Computed values of surface energy and mean nearest-neighbour distance for films that contain tin

For 9 films that contain tin, the surface energy and mean nearest-neighbour distance were calculated with r2SCAN, using the unnamed plane-wave code. The results are given in the table below.

```
crystal,crystal structure,film,surface energy (J/m²),mean nearest-neighbour distance (Å)
CdSn2O3(100),C2/m,9.1 Å,0.601,2.125
BeAg2SnS4(100),I-4,11.3 Å,0.779,2.222
CoSn2(101),I4/mcm,10.2 Å,0.782,2.608
Cu3Sn(0001),P6_3/mmc,6.4 Å,1.078,2.618
Cu2Sn3(0001),P6_3/mmc,12.6 Å,0.663,2.635
SnSb2Te2S2(10-11),R-3m,10.6 Å,0.076,2.697
Ti3Sn(10-11),P6_3/mmc,6.9 Å,1.978,2.706
AuSn2(100),Pbca,6.9 Å,0.626,2.722
AgSnBi(11-20),R-3m,4.5 Å,0.490,2.831
```

The surface energy ranges from 0.076 J/m² for SnSb2Te2S2(10-11) to 1.978 J/m² for Ti3Sn(10-11). In this set of crystals, the surface energy does not follow the mean nearest-neighbour distance in any recognizable way.